The table below lists the mean nearest-neighbour distance and surface energy of 12 films with (110) faces, all calculated with PET-MAD-S 1.6 in UPET.

```json
[
  {"crystal": "AlAs(110)", "crystal structure": "zinc blende", "film": "4.0 Å", "mean nearest-neighbour distance (Å)": 2.39, "surface energy (J/m²)": 0.67},
  {"crystal": "PbTe(110)", "crystal structure": "rock salt", "film": "11.6 Å", "mean nearest-neighbour distance (Å)": 3.16, "surface energy (J/m²)": 0.42},
  {"crystal": "Hf4TiN5(110)", "crystal structure": "I4/mmm", "film": "8.9 Å", "mean nearest-neighbour distance (Å)": 2.15, "surface energy (J/m²)": 1.39},
  {"crystal": "TiNbCN(110)", "crystal structure": "P4/mmm", "film": "4.4 Å", "mean nearest-neighbour distance (Å)": 2.11, "surface energy (J/m²)": 1.60},
  {"crystal": "InAs(110)", "crystal structure": "zinc blende", "film": "12.9 Å", "mean nearest-neighbour distance (Å)": 2.62, "surface energy (J/m²)": 0.57},
  {"crystal": "NaBi(110)", "crystal structure": "P4/mmm", "film": "14.4 Å", "mean nearest-neighbour distance (Å)": 3.28, "surface energy (J/m²)": 0.25},
  {"crystal": "ZrTi2N3(110)", "crystal structure": "I4/mmm", "film": "8.7 Å", "mean nearest-neighbour distance (Å)": 2.07, "surface energy (J/m²)": 1.28},
  {"crystal": "TiCu(110)", "crystal structure": "P4/nmm", "film": "4.4 Å", "mean nearest-neighbour distance (Å)": 2.49, "surface energy (J/m²)": 2.04},
  {"crystal": "Cs2SnCl6(110)", "crystal structure": "Fm-3m", "film": "11.0 Å", "mean nearest-neighbour distance (Å)": 2.71, "surface energy (J/m²)": 0.12},
  {"crystal": "LiGaAg2(110)", "crystal structure": "Heusler", "film": "4.4 Å", "mean nearest-neighbour distance (Å)": 2.71, "surface energy (J/m²)": 0.75},
  {"crystal": "AlSb(110)", "crystal structure": "zinc blende", "film": "6.5 Å", "mean nearest-neighbour distance (Å)": 2.65, "surface energy (J/m²)": 0.68},
  {"crystal": "YSc4N5(110)", "crystal structure": "I4/m", "film": "20.4 Å", "mean nearest-neighbour distance (Å)": 2.17, "surface energy (J/m²)": 2.05}
]
```

On the whole, crystals with a higher surface energy have a smaller mean nearest-neighbour distance, though the trend is not strict. This does not hold for TiCu(110) and ZrTi2N3(110). The surface energy of TiCu(110) is higher (2.04 J/m² against 1.28 J/m²), but its mean nearest-neighbour distance of 2.49 Å is larger than the 2.07 Å of ZrTi2N3(110). The same happens with LiGaAg2(110) and InAs(110): LiGaAg2(110) has the higher surface energy (0.75 J/m² vs 0.57 J/m²), while its mean nearest-neighbour distance (2.71 Å) is larger than that of InAs(110) (2.62 Å). The mean nearest-neighbour distance ranges from 2.07 Å for ZrTi2N3(110) up to 3.28 Å for NaBi(110).